For 14 crystals that contain gallium, the mean nearest-neighbour distance and density below were calculated with MACE-MPA-0 in MACE. The formula alone fixes the mean atomic mass, so it is not a result of the calculations.

| crystal | structure | mean nearest-neighbour distance (Å) | density (g/cm³) | mean atomic mass (u) |
|---|---|---|---|---|
| Sc8GaInN10 | P-1 | 2.22 | 5.0 | 34 |
| Ga2B3As2N3 | Cm | 1.74 | 5.4 | 36 |
| Ga8PN7 | Fm-3m | 2.17 | 6.7 | 43 |
| ScGaP2 | P4/mmm | 2.62 | 4.0 | 44 |
| Y2Sc2GaInN6 | C2 | 2.19 | 5.8 | 45 |
| GaFe3 | Fm-3m | 2.52 | 8.0 | 59 |
| Al4GaBiAs4 | R3m | 2.49 | 4.6 | 69 |
| Al2GaSb3As4P2 | Cm | 2.51 | 4.8 | 71 |
| Ga5SbAs4 | Cm | 2.50 | 5.2 | 77 |
| GaIn5As3P3 | Cm | 2.55 | 4.9 | 80 |
| GaRu3Ge2 | P6/mmm | 2.55 | 8.5 | 86 |
| Al2Ga3InSb6 | P3m1 | 2.70 | 5.0 | 92 |
| AlGaIn2Sb4 | Pm | 2.73 | 5.1 | 102 |
| GaIn3Sb4 | R3m | 2.80 | 5.4 | 113 |

At 2.80 Å, the mean nearest-neighbour distance of GaIn3Sb4 is the largest. At 1.74 Å, that of Ga2B3As2N3 is the smallest. As a tendency, the mean atomic mass is higher where the mean nearest-neighbour distance is larger. An exception: ScGaP2 has a larger mean nearest-neighbour distance than Ga5SbAs4 (2.62 Å against 2.50 Å), and still its mean atomic mass of 44 u is lower than that of Ga5SbAs4, 77 u.